### Calculated Fermi velocity and basal-plane product of resistivity and mean free path of crystals of space group R-3m

In the following table I have gathered the Fermi velocity and basal-plane product of resistivity and mean free path of 7 crystals of space group R-3m, which were obtained from PBEsol calculations carried out in the unnamed plane-wave code.

```
crystal,mean Fermi velocity (×10⁵ m/s),basal-plane product of resistivity and mean free path (×10⁻¹⁶ Ω m²)
Y2Si,2.477,20.52
TiTaC2,6.818,9.51
HfNbB2,6.461,9.51
Ta2C,3.839,11.92
InCu2N,5.657,6.91
Ti2AlC,4.011,12.88
RhIr,6.162,3.50
```

There is a tendency in the table for a higher Fermi velocity to go together with a smaller basal-plane product of resistivity and mean free path, even if not every crystal fits it. An example that breaks the trend is TiTaC2, whose Fermi velocity of 6.818 ×10⁵ m/s is higher than the 6.162 ×10⁵ m/s of RhIr, but whose basal-plane product of resistivity and mean free path of 9.51 ×10⁻¹⁶ Ω m² is larger than the 3.50 ×10⁻¹⁶ Ω m² of RhIr. The two ends of the range of basal-plane product of resistivity and mean free path are Y2Si, with the largest basal-plane product of resistivity and mean free path of 20.52 ×10⁻¹⁶ Ω m², and RhIr, with the smallest basal-plane product of resistivity and mean free path of 3.50 ×10⁻¹⁶ Ω m².